The maximum shift of a host atom, defect formation energy and outward shift of the neighbours of point defects in crystals that contain silver

Calculations with SevenNet-l3i5, run in SevenNet, supply the maximum shift of a host atom, defect formation energy and outward shift of the neighbours of the 11 point defects in crystals that contain silver in the table.

```
crystal	crystal structure	defect	max. shift of a host atom (Å)	defect formation energy (eV)	mean outward shift of neighbours (Å)
LaAgO2	R-3m	O vacancy, cell of 27 atoms	0.45	4.0	-0.45
GaAgSn2O6	R3	Ga-on-Ag antisite, cell of 40 atoms	0.36	-1.6	-0.36
InAgSe2	I-42d	In vacancy, cell of 31 atoms	0.52	3.3	-0.28
AgPd2Sn2	P3m1	Pd vacancy (next to 3 Ag, 3 Pd and 5 Sn), cell of 29 atoms	0.19	0.8	-0.10
Al3CoAg2	P3m1	Co-on-Ag antisite (next to 6 Ag, 3 Al and 3 Co), cell of 24 atoms	0.31	-0.4	-0.09
CuAg5Sn2	Pmm2	Ag vacancy (site 2 of 3), cell of 31 atoms	0.28	0.3	-0.07
Cu2AgSn	P2_1/m	Ag vacancy, cell of 31 atoms	0.23	0.3	-0.06
InAg6Sn	P4/mmm	Ag vacancy (site 1 of 2), cell of 31 atoms	0.08	0.3	-0.04
AlAgO2	R-3m	Ag vacancy, cell of 27 atoms	0.05	0.7	0.05
Li3Ag	Fm-3m	Li-on-Ag antisite, cell of 32 atoms	0.10	0.2	0.10
In2Ag3BiO6	C2/m	Ag vacancy (site 2 of 2), cell of 35 atoms	0.13	0.3	0.11
```

At the top of the range in maximum shift of a host atom stands the In vacancy in InAgSe2 with 0.52 Å. At the bottom stands the Ag vacancy in AlAgO2 with 0.05 Å. Crystals with a larger outward shift of the neighbours tend to have a smaller maximum shift of a host atom. Compare the Ag vacancy in CuAg5Sn2 with the Pd vacancy in AgPd2Sn2: the outward shift of the neighbours of the Ag vacancy in CuAg5Sn2, −0.07 Å, exceeds that of the Pd vacancy in AgPd2Sn2, −0.10 Å, yet the maximum shift of a host atom of the Ag vacancy in CuAg5Sn2, 0.28 Å, is larger than the 0.19 Å of the Pd vacancy in AgPd2Sn2. The calculations treat the defects as neutral and take the pure elements as the source and sink of exchanged atoms.